## Exercise: comparing density, formation energy, volume per atom and minimum direct gap across crystals of four elements

In this exercise we look at 10 crystals of four elements. For each one, the density, formation energy, volume per atom and minimum direct gap were calculated with r2SCAN+rVV10, using the unnamed code.

| crystal | density (g/cm³) | formation energy (eV/atom) | volume per atom (Å³) | minimum direct gap (eV) |
|---|---|---|---|---|
| Sr2ZrHfO6 (P4mm) | 6.403 | -3.640 | 14.029 | 4.3 |
| Sr2HfSnO6 (Fm-3m) | 6.966 | -3.124 | 13.550 | 4.9 |
| Y2ZnNiO6 (R-3) | 6.244 | -2.604 | 10.581 | 1.9 |
| Ba3BPO3 (P6_3/mmc) | 4.726 | -2.542 | 22.038 | 1.9 |
| SiGe2SnO8 (Cmm2) | 6.110 | -2.110 | 9.513 | 2.7 |
| NbSn2BiO6 (Amm2) | 6.532 | -1.793 | 16.151 | 2.7 |
| Ta2PtP3F3 (Cm) | 8.093 | -1.331 | 16.115 | 0.8 |
| YPbAsI2 (P-6m2) | 4.609 | -0.733 | 45.020 | 1.1 |
| Bi2Sb2Te3S3 (Pm) | 6.359 | -0.257 | 29.779 | 0.2 |
| ZnSnAsP (Cc) | 5.098 | -0.255 | 23.616 | 0.8 |

As a rule, a larger minimum direct gap tends to come with a lower formation energy in this table, though not in every case. Compare SiGe2SnO8 and Y2ZnNiO6. SiGe2SnO8 has the larger minimum direct gap, 2.7 eV against 1.9 eV. But its formation energy, -2.110 eV/atom, is higher than the -2.604 eV/atom of Y2ZnNiO6. Likewise, compare NbSn2BiO6 with Ba3BPO3. Although NbSn2BiO6 has the larger minimum direct gap of the two (2.7 eV against 1.9 eV), its formation energy is higher (-1.793 eV/atom against -2.542 eV/atom).